Using PBEsol in VASP, the density and effective hole mass were calculated for 6 crystals that contain titanium, and the results are tabulated below.

```
crystal              density (g/cm³)  hole mass (mₑ)
TiZnCu2Se2S2 (Fmm2)             4.84            0.80
HfTiAl4O10 (Amm2)               4.84            1.04
ScTi2AgO6 (I-42m)               5.37            1.74
Sr3Ti2SnO9 (Cmmm)               5.56            1.16
HfTiW2N4O4 (Cm)                 7.53            1.78
TiSnPb2O6 (Amm2)                8.58            0.56
```

In this table the density and the effective hole mass show no clear relation.